# Results for crystals that contain silicon: elastic constant C11, birefringence, shear modulus and bulk modulus

This table gives calculated values of the elastic constant C11, birefringence, shear modulus and bulk modulus for 10 crystals that contain silicon. All calculations were carried out with LDA in VASP 6.6.1.

| crystal | C11 (GPa) | birefringence, extraordinary less ordinary index | shear modulus (GPa) | bulk modulus (GPa) |
|---|---|---|---|---|
| SiO2 (P4_12_12) | 40.3 | -0.005 | 35.93 | 9 |
| HfPtSi (half-Heusler) | 256.6 | 0.000 | 72.77 | 185 |
| Si3SnC4 (P-43m) | 342.2 | 0.000 | 152.18 | 203 |
| MgZnSi2O6 (R3) | 461.1 | 0.000 | 109.78 | 219 |
| HfSiO4 (I-4m2) | 373.6 | 0.038 | 73.85 | 224 |
| Hf2SiSnO8 (I-4m2) | 359.6 | 0.129 | 71.53 | 227 |
| SnSiO4 (I4_1md) | 449.6 | 0.082 | 103.86 | 235 |
| SiPbO3 (cubic perovskite) | 332.0 | 0.000 | 139.93 | 236 |
| LuTaSi2O8 (I-4m2) | 454.1 | 0.073 | 108.51 | 239 |
| SiO2 (rutile) | 452.6 | 0.049 | 220.52 | 314 |

If the crystals are compared in pairs, the one with the higher birefringence usually also has the higher bulk modulus. The trend does not hold everywhere. Compare Hf2SiSnO8 and SiO2 (rutile), with a birefringence of 0.129 and 0.049 respectively. Although Hf2SiSnO8 has the higher birefringence, its bulk modulus of 227 GPa is lower than the 314 GPa found for SiO2 (rutile).

These results do not show whether each crystal can be made, and a number of them are purely hypothetical.